The table below lists the ionisation energy and band gap of 10 films that contain magnesium, all of which I calculated with r2SCAN in VASP. The atomic positions and cell shapes come from a relaxation that I had done before with PBEsol.

| crystal | crystal structure | film | ionisation energy (eV) | band gap (eV) |
|---|---|---|---|---|
| MgF2(001) | rutile | 10.7 Å | 8.3 | 6.9 |
| MgGeO3(100) | C2/m | 18.5 Å | 8.3 | 3.4 |
| Mg3Se2S(100) | I-4m2 | 6.2 Å | 6.1 | 3.2 |
| Mg2Zn2SeS3(11-20) | P3m1 | 9.8 Å | 6.2 | 3.1 |
| Mg3Te2S(11-20) | P3m1 | 8.7 Å | 6.1 | 3.0 |
| MgO2(11-20) | R-3m | 7.9 Å | 4.7 | 2.9 |
| Mg3TeSeS(100) | Imm2 | 6.4 Å | 5.7 | 2.7 |
| CaMg2Sb2(0001) | P-3m1 | 7.5 Å | 4.1 | 1.8 |
| Mg3P2(11-20) | P-3m1 | 10.3 Å | 4.5 | 1.3 |
| CaMg2Bi2(0001) | P-3m1 | 15.2 Å | 3.9 | 1.2 |

Crystals with a larger band gap mostly have a higher ionisation energy as well, though this is a tendency and not a strict rule. For Mg3Se2S(100) and Mg2Zn2SeS3(11-20), the relation is reversed. The band gap of Mg3Se2S(100) is larger (3.2 eV against 3.1 eV), but its ionisation energy is lower (6.1 eV against 6.2 eV).